Calculated values of density and minimum direct gap are given below for 10 crystals that contain oxygen. All were obtained with PBEsol+U using VASP 6.6.1.

| crystal | density (g/cm³) | minimum direct gap (eV) |
|---|---|---|
| YCuO2 (P6_3/mmc) | 5.1 | 3.397 |
| TiSnPb2O6 (Fm-3m) | 8.7 | 2.584 |
| TaVO5 (Pmc2_1) | 4.7 | 2.022 |
| MgZnO2 (P-6m2) | 4.8 | 2.794 |
| GaCuO2 (P6_3/mmc) | 6.3 | 2.289 |
| LuAl2BiO6 (P4/mmm) | 8.8 | 3.036 |
| HfZn2SiO6 (R3) | 7.5 | 4.462 |
| BaTiAl2O6 (R32) | 5.2 | 1.630 |
| AlCuO2 (P6_3/mmc) | 5.1 | 3.299 |
| NaLaO2 (I4_1/amd) | 5.0 | 3.098 |

Within this set of crystals, the density shows no evident dependence on the minimum direct gap.